# Crystals of space group R3m: band gaps

For 10 crystals of space group R3m, band gaps were calculated with PBE, using CP2K 2026.2. The table gives the results. Structures come from an earlier relaxation with PBE+D3(BJ). Mean atomic masses come from the formulas, not from the calculations.

| crystal | band gap (eV) | mean atomic mass (u) |
|---|---|---|
| ReSeS | 0.000 | 99.1 |
| Sc2TeSeO | 0.000 | 62.5 |
| ZrSeS | 0.000 | 67.4 |
| PtWS4 | 0.000 | 84.5 |
| SnSeS | 0.000 | 76.6 |
| WTeS | 0.492 | 114.5 |
| CeZrS2O2 | 0.685 | 54.6 |
| WTeSe | 0.720 | 130.1 |
| WMoS4 | 0.827 | 68.0 |
| MoAsF | 1.078 | 63.3 |

In this table, mean atomic mass and band gap show no clear relation. The mean atomic mass of ZrSeS (67.4 u) hardly differs from that of WMoS4 (68.0 u). Their band gap, at 0.000 eV and 0.827 eV, differs a good deal. Mean band gap: 0.144 eV for the 5 crystals that contain selenium, 0.616 eV for the others.

Compared with measurement, PBE usually gives smaller band gaps.